Computed volumes per atom across crystals of space group Imm2

For 14 crystals of space group Imm2, the volumes per atom were calculated with PBE, using VASP, and the results are collected in the table. No calculation enters the mean atomic mass, which follows from the composition given by each formula.

```
crystal	volume per atom (Å³)	mean atomic mass (u)
ZrTi2GeO8	11.1	32.3
YAl2InO6	10.4	35.4
MgZn3CoO5	10.0	35.9
ScAl7Ni5	13.7	40.6
ErAl7Fe5	14.3	48.9
Ga2InN3	13.1	49.4
LuAl7FeCo4	13.9	50.4
TmTiFe10Ni	12.8	64.1
ZrHfTi2Pb4O12	14.1	69.3
Ho3Cr3Si5Ge	16.8	72.0
GaIn2As2P	26.5	80.0
RhRu3	13.8	101.5
Ga3Bi2As	30.0	117.0
Cd2HgTe3	36.5	134.7
```

As a rule, where the volume per atom is larger, the mean atomic mass is higher too. Compare ErAl7Fe5 with TmTiFe10Ni: although ErAl7Fe5 has the larger volume per atom, 14.3 Å³ as opposed to 12.8 Å³, its mean atomic mass (48.9 u) is lower than that of TmTiFe10Ni (64.1 u).